The following table holds results for 10 antimony-doped crystals, namely their change in volume per atom and density of states near the Fermi level. These were computed with r2SCAN in the unnamed code.

| crystal | crystal structure | defect | change in volume (%) | DOS within 0.4 eV of the Fermi level (states/eV per atom) |
|---|---|---|---|---|
| Ir5Sn7 | I4mm | Sb-doped, cell of 36 atoms | 0.2 | 0.335 |
| Nb3Sn | Pm-3n | Sb-doped, cell of 32 atoms | -0.2 | 1.078 |
| Ti3WSi2Ge2 | Pm | Sb-doped, cell of 32 atoms | 1.9 | 0.528 |
| Co3Si | P6_3/mmc | Sb-doped, cell of 24 atoms | 3.5 | 1.090 |
| Si5Ge5Pb2 | P3m1 | Sb-doped, cell of 36 atoms | 0.1 | 0.141 |
| Ti5Sn3 | P6_3/mcm | Sb-doped, cell of 32 atoms | -0.1 | 0.845 |
| WSiGe | I4mm | Sb-doped, cell of 27 atoms | 2.0 | 0.170 |
| Ti3Co3SiGe2 | P-6 | Sb-doped, cell of 27 atoms | 2.1 | 0.690 |
| Ag | P6_3/mmc | Sb-doped, cell of 36 atoms | 1.1 | 0.273 |
| Ge7Pb | Pmm2 | Sb-doped, cell of 32 atoms | 2.3 | 0.132 |

The change in volume per atom ranges from -0.2 % for Sb-doped Nb3Sn to 3.5 % for Sb-doped Co3Si. For these crystals, the change in volume per atom does not follow the density of states near the Fermi level in any clear way. The 3 crystals that contain tin have a mean change in volume per atom of 0.0 %, against 1.9 % for the rest.